Calculations with PBEsol in the unnamed code provided the elastic constant C13 and transverse speed of sound of 9 crystals that contain vanadium, which are summarized in the table below. Unlike the other columns, the mean atomic mass is taken from the formula and not from the calculations.

| crystal | structure | C13 (GPa) | mean atomic mass (u) | transverse speed of sound (km/s) |
|---|---|---|---|---|
| Ti2VC3 | P-3m1 | 160.13 | 30.45 | 6.269 |
| TiV2N | P4/nmm | 148.85 | 40.94 | 3.839 |
| NbVC2 | P4/mmm | 125.55 | 41.97 | 5.581 |
| TaVC2 | P-6m2 | 157.01 | 63.98 | 3.483 |
| ZrHf2VN4 | P3m1 | 160.22 | 69.40 | 3.658 |
| Ta2VN3 | R32 | 156.21 | 75.81 | 4.431 |
| VW2N3 | P-6m2 | 228.58 | 76.77 | 4.052 |
| V4Pd5 | I4/mmm | 198.54 | 81.76 | 2.264 |
| VWN | R3m | 242.37 | 82.93 | 2.836 |

Of all entries, NbVC2 shows the lowest elastic constant C13, 125.55 GPa, and VWN the highest, 242.37 GPa. There is a general tendency for the elastic constant C13 to be higher in crystals whose mean atomic mass is higher. An exception is found in NbVC2 and Ti2VC3. The mean atomic mass is 41.97 u for NbVC2 and 30.45 u for Ti2VC3, so NbVC2 has the higher mean atomic mass, while its elastic constant C13, 125.55 GPa, is lower than that of Ti2VC3, 160.13 GPa. The 3 crystals that contain carbon have a mean elastic constant C13 of 147.56 GPa, the others one of 189.13 GPa. The mean atomic mass is almost equal for Ta2VN3 (75.81 u) and VW2N3 (76.77 u), whereas the elastic constant C13 is 156.21 GPa for the former and 228.58 GPa for the latter.